**Calculated volume per atom and density of crystals of the Cu3Au type that contain iridium**

For 11 crystals of the Cu3Au type that contain iridium, we worked out the volume per atom and density. The method was PBE, and the program was the unnamed code. The table shows the values.

| crystal | volume per atom (Å³) | density (g/cm³) |
|---|---|---|
| BeIr3 | 13.48 | 18.04 |
| Ir3O | 13.90 | 17.70 |
| Ir3F | 14.19 | 17.42 |
| KIr3 | 16.83 | 15.19 |
| SrIr3 | 17.56 | 15.70 |
| CsIr3 | 18.21 | 16.18 |
| BaIr3 | 18.81 | 15.76 |
| IrSn3 | 22.26 | 10.23 |
| Y3Ir | 24.32 | 7.83 |
| Sr3Ir | 31.68 | 5.96 |
| Rb3Ir | 38.65 | 4.82 |

In most cases, a higher density goes with a smaller volume per atom. There may be exceptions. The trend does not hold for CsIr3 and KIr3. CsIr3 has a density of 16.18 g/cm³ and KIr3 one of 15.19 g/cm³. Still, the volume per atom of CsIr3 is larger: 18.21 Å³ against 16.83 Å³. Why is CsIr3 denser than KIr3 if its atoms take more space? Its atoms are heavier on average. The mean atomic mass of CsIr3 is 177.39 u, and that of KIr3 is 153.94 u. Rb3Ir has the largest volume per atom in the table, at 38.65 Å³. BeIr3 has the smallest volume per atom, at 13.48 Å³.